Using r2SCAN as implemented in VASP, we computed the net spin moment per atom and band gap on the k-point mesh of 10 crystals that contain silver. The table below summarizes these values. The calculations start from structures that had already been relaxed with PBE+U. Zero stands for any gap under 0.1 eV.

| crystal | structure | net moment per atom (μB) | gap on the k-point mesh (eV) |
|---|---|---|---|
| ScCrAgO4 | Imma | 0.3 | 0.0 |
| MnCoAgO4 | Pnma | 0.1 | 0.5 |
| Mn3AgO2F6 | P2_1/c | 1.0 | 0.3 |
| CoAg3F6 | R-3 | 0.4 | 0.0 |
| MnFe2Ag6O6 | C2/c | 0.0 | 0.4 |
| CaCoAgF6 | P-31c | 0.4 | 0.0 |
| FeAg2F5 | I4_1/amd | 0.6 | 1.2 |
| MnCrAg2F7 | Imma | 0.7 | 0.7 |
| NiCuAgO2 | Pnma | 0.4 | 0.0 |
| BaV2Ag2O7 | I4/mmm | 0.0 | 0.4 |

The data give no clear sign that the net spin moment per atom depends on the band gap on the k-point mesh in this set.